**Table of Debye temperature, density and mean nearest-neighbour distance for crystals that contain arsenic**

For 11 crystals that contain arsenic, the Debye temperature, density and mean nearest-neighbour distance were calculated with LDA in ABINIT and collected in the table below.

| crystal | structure | elastic Debye temperature (K) | density (g/cm³) | mean nearest-neighbour distance (Å) |
|---|---|---|---|---|
| Al2BAsP2 | I-4m2 | 535.67 | 3.187 | 2.211 |
| In3As2P | I-4m2 | 259.21 | 5.502 | 2.570 |
| Al2SbAs | P-4m2 | 329.91 | 4.128 | 2.509 |
| LiZnAs | half-Heusler | 401.66 | 5.027 | 2.509 |
| ZrCoAs | half-Heusler | 453.04 | 7.981 | 2.478 |
| Al3As2P | I-4m2 | 428.66 | 3.377 | 2.398 |
| Al2InAsP2 | I-4m2 | 385.79 | 3.812 | 2.401 |
| NbFeAs | half-Heusler | 482.84 | 8.494 | 2.422 |
| Al3SbAs2 | I-4m2 | 346.70 | 4.034 | 2.483 |
| NaLi2As | Heusler | 419.97 | 3.019 | 2.713 |
| Al2GaAsP2 | I-4m2 | 445.71 | 3.506 | 2.363 |

Of all entries, Al2BAsP2 had the highest Debye temperature, at 535.67 K, and In3As2P the lowest, at 259.21 K. In most pairs of crystals, the one with the larger mean nearest-neighbour distance had the lower Debye temperature. Not every pair followed it. NaLi2As had a larger mean nearest-neighbour distance than Al3SbAs2 (2.713 Å against 2.483 Å), but a Debye temperature of 419.97 K, which was higher than the 346.70 K of Al3SbAs2.